Elastic constant C33 and volume per atom for a set of crystals of space group P4/mmm

The table lists the elastic constant C33 and volume per atom of 16 crystals of space group P4/mmm, calculated with SevenNet-0 in SevenNet.

| crystal | C33 (GPa) | volume per atom (Å³) |
|---|---|---|
| BaNaTa2O6 | 341.9 | 13.4 |
| Nb2CrFe | 334.4 | 14.4 |
| LaYCr2O6 | 330.4 | 11.8 |
| Fe2PtRu | 311.2 | 13.7 |
| BaTiAl2O6 | 278.6 | 10.7 |
| TaCo2Rh | 261.0 | 13.1 |
| KLaRu2O6 | 250.5 | 12.6 |
| FeNi6Pt | 239.9 | 11.5 |
| HfNbCr2Mo4 | 210.5 | 15.9 |
| LaTiTeO2 | 194.6 | 18.7 |
| Fe2SnPbO6 | 181.6 | 11.9 |
| TiSnSO2 | 129.2 | 15.0 |
| CaOsTeO2 | 117.1 | 18.1 |
| DyY2ClO4 | 98.1 | 17.1 |
| La6ZnInC2 | 88.3 | 28.4 |
| In6Pt | 60.9 | 25.7 |

The highest elastic constant C33 belongs to BaNaTa2O6, at 341.9 GPa. The lowest elastic constant C33 belongs to In6Pt, at 60.9 GPa. There is a general trend in the table. When the volume per atom is larger, the elastic constant C33 is in most cases lower. Compare Nb2CrFe with FeNi6Pt: the volume per atom is larger for Nb2CrFe (14.4 Å³) than for FeNi6Pt (11.5 Å³), while the elastic constant C33 of Nb2CrFe (334.4 GPa) is higher than that of FeNi6Pt (239.9 GPa). This is an exception to the tendency. Although LaYCr2O6 and Fe2SnPbO6 are nearly equal in volume per atom, 11.8 Å³ against 11.9 Å³, they differ clearly in elastic constant C33, 330.4 GPa against 181.6 GPa. The 3 crystals that contain chromium have a mean elastic constant C33 of 291.8 GPa. For the others, the mean is 196.4 GPa.